### Films that contain titanium: density of states near the Fermi level and work function

Below are density of states near the Fermi level and work function of 12 films that contain titanium, all computed with PBE in SIESTA 5.4.2. The geometries come from an earlier relaxation with PBEsol.

| crystal | crystal structure | film | DOS within 0.2 eV of the Fermi level (states/eV per atom) | work function (eV) |
|---|---|---|---|---|
| Ti3CN2(010) | C2/c | 13.5 Å | 0.4 | 3.29 |
| TiB(001) | Pnma | 6.8 Å | 0.8 | 3.32 |
| TiNbCN(11-20) | R3m | 6.1 Å | 0.4 | 3.50 |
| HfTiSi2(010) | Pmc2_1 | 10.2 Å | 0.7 | 3.64 |
| Ti2Al3Co(110) | P4mm | 6.1 Å | 1.0 | 3.83 |
| TiZnPd2(110) | P4/mmm | 4.6 Å | 0.7 | 3.90 |
| TiTaSi4(110) | F222 | 8.3 Å | 0.5 | 4.01 |
| Ti2AlGa(110) | Pmmm | 9.2 Å | 1.1 | 4.06 |
| TiNiSi(010) | Pnma | 3.6 Å | 0.9 | 4.17 |
| TiAl2Ni3(11-20) | P-3m1 | 8.2 Å | 0.6 | 4.26 |
| TiIrSi2(100) | – | 8 Å, Ir at the surface | 0.6 | 4.56 |
| TiVO4(010) | Pc | 13.7 Å | 0.3 | 5.33 |

Of all entries, Ti2AlGa(110) has the highest density of states near the Fermi level (1.1 states/eV per atom) and TiVO4(010) the lowest (0.3 states/eV per atom). No clear link between density of states near the Fermi level and work function appears here. The 3 entries that contain aluminium average 0.9 states/eV per atom in density of states near the Fermi level, against 0.6 states/eV per atom for all other entries.